## Table of elastic constant C44 and static permittivity for crystals of space group P-4m2

The table below lists the elastic constant C44 and static permittivity of 16 crystals of space group P-4m2, all calculated with PBEsol in VASP 6.6.1.

| crystal | C44 (GPa) | static relative permittivity |
|---|---|---|
| GaAlN2 | 163.2 | 9.3 |
| ScAl2Ga3N6 | 85.0 | 10.4 |
| Sc2AlInN4 | 65.6 | 12.0 |
| YScN2 | 56.7 | 13.2 |
| Al4As3P | 53.0 | 11.3 |
| ZrHfN2F2 | 45.1 | 31.5 |
| YAlN2 | 35.4 | 11.9 |
| Sr2CdSe2F2 | 31.4 | 11.8 |
| Ca2CdSe2F2 | 28.3 | 13.4 |
| MgZnSe2 | 26.2 | 8.7 |
| ZrHfSn2O8 | 24.0 | 10.9 |
| CsKMgS2 | 9.0 | 9.1 |
| CsKMgSe2 | 7.0 | 8.7 |
| CsKMgTe2 | 5.2 | 8.5 |
| KMgScN2 | 4.0 | 12.4 |
| KYMgN2 | 2.8 | 13.1 |

The static permittivity spans from 8.5 for CsKMgTe2 to 31.5 for ZrHfN2F2. In this table the elastic constant C44 and the static permittivity are not related in any clear way. Replacing one element by heavier members of its group, CsKMgS2 9.1, CsKMgSe2 8.7, CsKMgTe2 8.5, lowers the static permittivity each time.